Listed below are the maximum atomic spin moment, density of states near the Fermi level and degree of spin polarisation near the Fermi level of 17 crystals that contain oxygen, as calculated with LDA in GPAW 26.7.0. The geometries used here had been obtained beforehand by relaxation with PBE. No calculation is required for the mean atomic mass, which is determined by the formula.

| crystal | structure | max. spin moment of an atom (μB) | DOS within 0.2 eV of the Fermi level (states/eV per atom) | mean atomic mass (u) | degree of spin polarisation (%) |
|---|---|---|---|---|---|
| HfRuPb2O6 | C2/m | 1.324 | 0.352 | 79.0 | 73 |
| CoRePb2O6 | I4/m | 2.397 | 0.491 | 75.6 | 38 |
| LaRuBi2O6 | R3 | 0.739 | 0.525 | 75.4 | 91 |
| RuPbO3 | cubic perovskite | 0.844 | 0.726 | 71.3 | 3 |
| SrRu2PbO6 | Imm2 | 0.870 | 0.755 | 59.3 | 15 |
| TaRuO4 | Cmmm | 0.585 | 0.653 | 57.7 | 41 |
| BaRuO3 | cubic perovskite | 0.966 | 0.733 | 57.3 | 7 |
| Sr2HfRuO6 | C2/m | 1.361 | 0.307 | 55.1 | 80 |
| CaRu2PbO6 | I-42m | 0.753 | 0.794 | 54.5 | 25 |
| BaSrRu2O6 | Imm2 | 0.974 | 0.691 | 52.3 | 4 |
| NbRuO4 | Cmmm | 0.628 | 0.659 | 43.0 | 38 |
| SrCaRu2O6 | I-42m | 0.833 | 0.777 | 42.6 | 12 |
| CdCuGe2O6 | R3 | 0.585 | 0.359 | 41.7 | 97 |
| Fe2O3 | R-3c | 0.935 | 0.868 | 31.9 | 94 |
| Mn2O3 | R-3c | 3.232 | 0.752 | 31.6 | 1 |
| VO2 | I4_1/amd | 0.991 | 0.698 | 27.6 | 92 |
| VO2 | rutile | 0.862 | 0.646 | 27.6 | 59 |

For the crystals considered here, degree of spin polarisation near the Fermi level and maximum atomic spin moment vary largely independently of each other.